# Crystals of space group Pnnm: density, volume per atom and band gap

With LDA in the unnamed code, we calculate the density, volume per atom and band gap of 6 crystals of space group Pnnm and list them below.

\begin{tabular}{lrrr}
\hline
crystal & density (g/cm³) & volume per atom (Å³) & band gap (eV) \\
\hline
FeSe2 & 7.63 & 15.5 & 0.31 \\
FeAs2 & 7.94 & 14.3 & 0.22 \\
Al2O3 & 2.59 & 13.1 & 3.47 \\
Al2SiO5 & 3.22 & 10.5 & 4.97 \\
CO2 & 2.98 & 8.2 & 0.73 \\
FeB4 & 4.80 & 6.9 & 0.00 \\
\hline
\end{tabular}

On the whole, the crystals with the larger band gap have the lower density. FeSe2 and FeB4 break the tendency. The band gap is larger for FeSe2 (0.31 eV, against 0.00 eV), while the density is higher for FeSe2 (7.63 g/cm³, against 4.80 g/cm³). The band gap is largest for Al2SiO5 and smallest for FeB4: 4.97 eV against 0.00 eV.